**Density, shear modulus and elastic constant C33 of crystals that contain lithium**

The table below lists the density, shear modulus and elastic constant C33 of 9 crystals that contain lithium, which I calculated with PET-OMat-S in UPET.

| crystal | structure | density (g/cm³) | shear modulus (GPa) | C33 (GPa) |
|---|---|---|---|---|
| LiAlTe2 | R3m | 3.92 | 10.8 | 38 |
| Li3Mg5 | P3m1 | 1.37 | 14.0 | 49 |
| LiYTe2 | R-3m | 5.05 | 19.1 | 50 |
| LiNd2AgBi4 | P-4m2 | 9.23 | 25.2 | 53 |
| LiSnTeSe | R3m | 5.43 | 19.2 | 54 |
| LiCuS | P4_2/mmc | 3.94 | 32.8 | 111 |
| LiAu2 | CdI2 type | 13.45 | 17.3 | 117 |
| LiYTa | P6_3/mmc | 7.33 | 19.8 | 144 |
| Li2TaSbO6 | R3 | 6.38 | 106.8 | 286 |

Crystals with a higher density mostly had a higher elastic constant C33 as well. One exception was LiNd2AgBi4: its density was higher than that of LiCuS (9.23 g/cm³ against 3.94 g/cm³), yet its elastic constant C33 was lower (53 GPa against 111 GPa).